Here are 11 crystals that contain lithium with their density and mean nearest-neighbour distance. None of these numbers were measured. They come from CHGNet 0.3.0 calculations run in the chgnet package. The mean atomic mass is not a calculated result. It follows directly from each formula.

```
crystal       structure  mean atomic mass (u)  density (g/cm³)  mean nearest-neighbour distance (Å)
NaLiB2C2          P-6m2                 12.60             2.40                                 1.91
LiTiO2         I4_1/amd                 21.70             4.04                                 2.06
LiMnAsO4           Pnma                 28.69             3.92                                 1.85
LiPt            WC type                101.01            11.91                                 2.66
LiGa              Fd-3m                 38.33             4.12                                 2.72
NaLi2TiCuSe4      P-42m                 51.57             3.37                                 2.52
Li2TiO3            C2/c                 18.29             3.39                                 2.00
LiBiS2           P4/mmm                 70.01             5.25                                 2.76
LiGa2Pt         Heusler                 85.37             9.64                                 2.67
Li2VAlO4           Pmmn                 19.48             3.16                                 1.88
LiAlO2             R-3m                 16.48             3.29                                 1.98
```

The mean nearest-neighbour distance ranges from 1.85 Å for LiMnAsO4 up to 2.76 Å for LiBiS2. There is a clear trend. A larger mean nearest-neighbour distance tends to come with a higher density. A few crystals may break it. Not every crystal fits. LiAlO2 has a larger mean nearest-neighbour distance than LiMnAsO4, 1.98 Å against 1.85 Å. Yet its density is lower, 3.29 g/cm³ against 3.92 g/cm³.